Calculated density and volume per atom for a set of crystals of space group C222

Here we give the density and volume per atom for 7 crystals of space group C222. These are calculated values, obtained with PET-OMAD-S in UPET 0.3.1. Unlike the other columns, the mean atomic mass comes from the formula alone, not from the calculations.

```
crystal,density (g/cm³),volume per atom (Å³),mean atomic mass (u)
Sc4GeSnTe8,5.7,28.9,99
Zn3CdP8,4.1,18.9,46
AuPdPb8,11.7,27.8,196
Al2GaP3,2.9,20.4,36
ZrTaMo2Si8,6.7,14.2,57
Nb8C3N3,8.1,12.0,59
Si4Ge6SnPb,5.1,23.9,73
```

On the whole, the higher the density, the higher the mean atomic mass. Compare ZrTaMo2Si8 and Si4Ge6SnPb. The density of ZrTaMo2Si8 (6.7 g/cm³) is higher than that of Si4Ge6SnPb (5.1 g/cm³), but the mean atomic mass of ZrTaMo2Si8 (57 u) is lower than that of Si4Ge6SnPb (73 u). The heavier atoms of Si4Ge6SnPb are more than offset by the space they occupy. With a volume per atom of 23.9 Å³, against 14.2 Å³ for ZrTaMo2Si8, Si4Ge6SnPb ends up the less dense of the two. The density ranges from 2.9 g/cm³ for Al2GaP3 to 11.7 g/cm³ for AuPdPb8.